Table of effective electron mass, effective hole mass and band gap for crystals of space group I4_1/amd

For 7 crystals of space group I4_1/amd, we calculated the effective electron mass, effective hole mass and band gap with r2SCAN, using VASP. The results are collected in the table. The structures used here come from an earlier relaxation with PBEsol, not with the method of the present calculations.

| crystal | electron mass (mₑ) | hole mass (mₑ) | band gap (eV) |
|---|---|---|---|
| LuNbO4 | 1.0 | 1.5 | 4.47 |
| SiGeO4 | 0.3 | 1.5 | 2.86 |
| BSbO4 | 0.3 | 1.7 | 2.15 |
| SnSiO4 | 0.3 | 2.5 | 3.05 |
| LuPO4 | 0.5 | 3.0 | 6.81 |
| InPO4 | 0.4 | 4.7 | 3.94 |
| LuVO4 | 1.2 | 6.9 | 3.26 |

In most cases, the crystals whose band gap is larger are also those whose effective electron mass is larger. One exception is LuPO4, whose band gap of 6.81 eV is larger than the 3.26 eV of LuVO4, whilst its effective electron mass, 0.5 mₑ, is smaller than 1.2 mₑ. The band gap ranges from 2.15 eV for BSbO4 to 6.81 eV for LuPO4.